Change in volume per atom and substitution energy: tantalum-doped crystals

Here are 13 tantalum-doped crystals. The change in volume per atom and substitution energy in each row come from PBEsol calculations run in Quantum ESPRESSO.

<table>
<tr><th>crystal</th><th>crystal structure</th><th>defect</th><th>change in volume (%)</th><th>substitution energy (eV)</th></tr>
<tr><td>Zr3HfO8</td><td>I-42m</td><td>Ta-doped, cell of 24 atoms</td><td>−0.540</td><td>3.42</td></tr>
<tr><td>TiMo3</td><td>Pm-3n</td><td>Ta-doped, cell of 32 atoms</td><td>0.551</td><td>−0.06</td></tr>
<tr><td>WO3</td><td>P4/nmm</td><td>Ta-doped, −1% biaxial strain in the (001) plane, cell of 32 atoms</td><td>0.254</td><td>−0.41</td></tr>
<tr><td>ZrTi5</td><td>P-6m2</td><td>Ta-doped, cell of 24 atoms</td><td>−1.017</td><td>0.27</td></tr>
<tr><td>MgMoO4</td><td>P2/c</td><td>Ta-doped, cell of 24 atoms</td><td>1.354</td><td>−0.65</td></tr>
<tr><td>NbPO5</td><td>P4/nmm</td><td>Ta-doped, cell of 28 atoms</td><td>−0.492</td><td>−0.56</td></tr>
<tr><td>Ti3Al</td><td>P6_3/mmc</td><td>Ta-doped, −2.25% biaxial strain in the (0001) plane, cell of 24 atoms</td><td>0.218</td><td>0.21</td></tr>
<tr><td>Nb2Cr2CN</td><td>P4mm</td><td>Ta-doped, cell of 24 atoms</td><td>−0.079</td><td>−0.13</td></tr>
<tr><td>W3Mo4</td><td>R3m</td><td>Ta-doped, cell of 28 atoms</td><td>0.337</td><td>−0.49</td></tr>
<tr><td>HfNbN2</td><td>P-6m2</td><td>Ta-doped, cell of 36 atoms</td><td>−0.490</td><td>1.18</td></tr>
<tr><td>ZrAl3</td><td>I4/mmm</td><td>Ta-doped, cell of 32 atoms</td><td>−1.189</td><td>1.11</td></tr>
<tr><td>WMoO6</td><td>P4mm</td><td>Ta-doped, cell of 32 atoms</td><td>0.870</td><td>−0.57</td></tr>
<tr><td>Zr3VC4</td><td>Pm-3m</td><td>Ta-doped, cell of 32 atoms</td><td>0.843</td><td>−1.64</td></tr>
</table>

The substitution energy ranges from −1.64 eV for Ta-doped Zr3VC4 up to 3.42 eV for Ta-doped Zr3HfO8. Crystals with a higher substitution energy mostly have a smaller change in volume per atom. Ta-doped TiMo3 and Ta-doped NbPO5 go against this. Ta-doped TiMo3 has the higher substitution energy, −0.06 eV to −0.56 eV, while its change in volume per atom of 0.551 % is larger than the −0.492 % of Ta-doped NbPO5. A further exception is Ta-doped Zr3HfO8 compared with Ta-doped ZrAl3. By substitution energy, Ta-doped Zr3HfO8 comes out ahead with 3.42 eV against 1.11 eV. Its change in volume per atom is nonetheless larger, −0.540 % against −1.189 %.